Using PW91 calculations run in SIESTA, the effective hole mass, minimum direct gap and mean nearest-neighbour distance were determined for 7 crystals that contain oxygen. The results are shown below.

\begin{tabular}{lrrrr}
\hline
crystal & structure & hole mass (mₑ) & minimum direct gap (eV) & mean nearest-neighbour distance (Å) \\
\hline
LuSc2BiO6 & R32 & 3.06 & 1.68 & 2.13 \\
LaZnPO & P4/nmm & 0.42 & 0.70 & 2.45 \\
ZrGeO4 & Cmmm & 1.71 & 1.03 & 1.98 \\
Si2GeSnO8 & P1 & 3.09 & 2.74 & 1.71 \\
Sr2TiO4 & I4/mmm & 1.47 & 2.16 & 2.13 \\
BaZrAl2O6 & P4/mmm & 2.03 & 2.09 & 2.02 \\
Mg3CdO4 & P3m1 & 1.12 & 1.20 & 2.03 \\
\hline
\end{tabular}

The minimum direct gap and the effective hole mass broadly rise together. Where the minimum direct gap is larger, the effective hole mass is usually larger too. The trend does not hold for every pair. For Sr2TiO4 the minimum direct gap is 2.16 eV, larger than the 1.68 eV of LuSc2BiO6, but the effective hole mass of Sr2TiO4 is 1.47 mₑ, which is smaller than the 3.06 mₑ found for LuSc2BiO6.